### Point defects in crystals that contain germanium: substitution energy and maximum atomic spin moment

The table below lists the substitution energy and maximum atomic spin moment of 11 point defects in crystals that contain germanium, all calculated with PBE in GPAW 26.7.0.

```json
[
  {"crystal": "Si5GeN8", "crystal structure": "I-4", "defect": "Al-doped, cell of 28 atoms", "substitution energy (eV)": 0.917, "max. spin moment of an atom (μB)": 0.0},
  {"crystal": "In2Ge2O7", "crystal structure": "Fd-3m", "defect": "Mg-doped, cell of 44 atoms", "substitution energy (eV)": -0.871, "max. spin moment of an atom (μB)": 0.0},
  {"crystal": "GeSe2", "crystal structure": "I-42d", "defect": "Cl-doped, cell of 24 atoms", "substitution energy (eV)": 0.188, "max. spin moment of an atom (μB)": 0.1},
  {"crystal": "Si2GeO6", "crystal structure": "C2", "defect": "Al-doped, cell of 36 atoms", "substitution energy (eV)": -1.222, "max. spin moment of an atom (μB)": 0.1},
  {"crystal": "KAgGeF6", "crystal structure": "F-43m", "defect": "In-doped, cell of 36 atoms", "substitution energy (eV)": 1.425, "max. spin moment of an atom (μB)": 0.2},
  {"crystal": "CeCu2Ge2", "crystal structure": "I4/mmm", "defect": "Si-doped, cell of 25 atoms", "substitution energy (eV)": -0.172, "max. spin moment of an atom (μB)": 0.5},
  {"crystal": "Ru4Si3Ge", "crystal structure": "R3", "defect": "Mn-doped, cell of 32 atoms", "substitution energy (eV)": 0.531, "max. spin moment of an atom (μB)": 1.1},
  {"crystal": "VGe3", "crystal structure": "Pm-3n", "defect": "Si-doped, cell of 32 atoms", "substitution energy (eV)": -0.023, "max. spin moment of an atom (μB)": 1.5},
  {"crystal": "Si3GeO8", "crystal structure": "Immm", "defect": "Fe-doped, cell of 36 atoms", "substitution energy (eV)": 4.373, "max. spin moment of an atom (μB)": 1.6},
  {"crystal": "FeCo2Ge", "crystal structure": "Heusler", "defect": "Ni-doped, cell of 32 atoms", "substitution energy (eV)": 0.146, "max. spin moment of an atom (μB)": 2.9},
  {"crystal": "NiPd2RuGe2", "crystal structure": "P-4m2", "defect": "Mn-doped, cell of 24 atoms", "substitution energy (eV)": -0.369, "max. spin moment of an atom (μB)": 3.2}
]
```

Maximum atomic spin moment and substitution energy don't seem to be connected in any obvious way here. Of all the entries, Al-doped Si2GeO6 has the lowest substitution energy (−1.222 eV), while Fe-doped Si3GeO8 has the highest (4.373 eV).

Note on conventions: neutral defects only, and energies relative to the pure elements as the source or sink of atoms.